The following table gathers calculated distance to the site's neighbours and change in volume per atom for 15 point defects in crystals that contain silicon. The calculations were performed in GPAW at the r2SCAN level.

```
crystal     crystal structure                      defect  mean distance to neighbours (Å)  change in volume (%)
Si5Ge3                  P-43m                      20% In                            2.541                  8.26
Co2NiPtSi4                 Pm                      25% Al                            2.497                  1.78
SiGe3                    P3m1                       25% P                            2.397                  0.44
Ru4Si3Ge                   R3  In-doped, cell of 32 atoms                            2.798                  1.46
Si4GeC                   P3m1  Bi-doped, cell of 24 atoms                            2.313                  3.35
Co2NiSi6                P-3m1                      25% Fe                            2.308                  0.30
Si2GeC                   P3m1                    6.25% Ga                            2.160                  0.21
W3MoSi8                  Cmmm                    12.5% Ge                            2.657                  1.47
Si7Ge                      Cm                    7.14% Al                            2.433                  1.61
Si4Ge2SnC3               P3m1                    8.33% Ga                            2.228                  0.66
Si3Sn5                     Cm                       20% C                            2.322                -16.71
Si3Sn                     R3m                      25% As                            2.480                 -2.83
Sc2SiGeO7                  Cm                     14.3% N                            1.734                  2.31
Si                    diamond                     6.25% P                            2.366                 -1.35
SiS2                    I-42d                      25% As                            2.359                  2.57
```

The change in volume per atom ranges from -16.71 % for Si3Sn5 with 20% C to 8.26 % for Si5Ge3 with 20% In. Within this table, the change in volume per atom and the distance to the site's neighbours show no clear relation to one another. A mean change in volume per atom of -6.29 % is found for the 3 crystals that contain tin, and one of 1.87 % for the remaining crystals.